# Calculated band gap and effective hole mass of crystals that contain magnesium

This section records the band gap and effective hole mass calculated for 8 crystals that contain magnesium. All values came from r2SCAN+rVV10 calculations carried out in VASP. The crystal structures had been relaxed with r2SCAN before these calculations were made.

```
crystal,band gap (eV),hole mass (mₑ)
MgHg2Te3 (I-4m2),0.5,0.12
MgZnSi2As4 (I-4),1.4,0.22
Mg2Zn5CdO8 (P1),1.5,0.79
MgSiAsP (I2_12_12_1),1.5,0.31
Mg2TaN3 (C2/m),1.5,0.51
MgTiO3 (Cm),2.9,1.64
MgCdSiGeO6 (R3),3.8,1.99
Mg2SiGeO6 (Cc),4.1,2.35
```

The band gap ranged from 0.5 eV for MgHg2Te3 to 4.1 eV for Mg2SiGeO6. On the whole, where the band gap was larger, the effective hole mass was larger too. For the 4 crystals in the table that contain oxygen, the band gap averaged 3.1 eV. The remaining crystals averaged 1.2 eV.